**Crystals of space group I4/mmm that contain zinc, calculated Poisson's ratio, transverse speed of sound and elastic constant C33**

The Poisson's ratio, transverse speed of sound and elastic constant C33 of 10 crystals of space group I4/mmm that contain zinc were calculated with PBEsol, using Quantum ESPRESSO, and are given in the table.

| crystal | Poisson's ratio | transverse speed of sound (km/s) | C33 (GPa) |
|---|---|---|---|
| BaZn2Si2 | 0.21 | 3.1 | 126.1 |
| Mg4ZnO5 | 0.22 | 5.1 | 286.3 |
| Mg3ZnO4 | 0.23 | 5.0 | 278.5 |
| Mg2ZnO3 | 0.24 | 4.7 | 283.2 |
| ScZn2 | 0.27 | 2.8 | 127.0 |
| Ca2ZnN2 | 0.27 | 3.6 | 239.2 |
| Sr2ZnN2 | 0.28 | 2.8 | 183.7 |
| Ba2ZnN2 | 0.32 | 2.1 | 135.2 |
| Zn2CdBr4F2 | 0.32 | 1.8 | 120.0 |
| Zn3Br4F2 | 0.33 | 1.9 | 120.3 |

Crystals with a higher transverse speed of sound mostly have a lower Poisson's ratio, with some exceptions. Mg3ZnO4 and BaZn2Si2 go against this: Mg3ZnO4 has the higher transverse speed of sound (5.0 km/s against 3.1 km/s) but the higher Poisson's ratio (0.23 against 0.21). Replacing one element by the next of its group, going down, raises Poisson's ratio each time: Ca2ZnN2 0.27, Sr2ZnN2 0.28, Ba2ZnN2 0.32.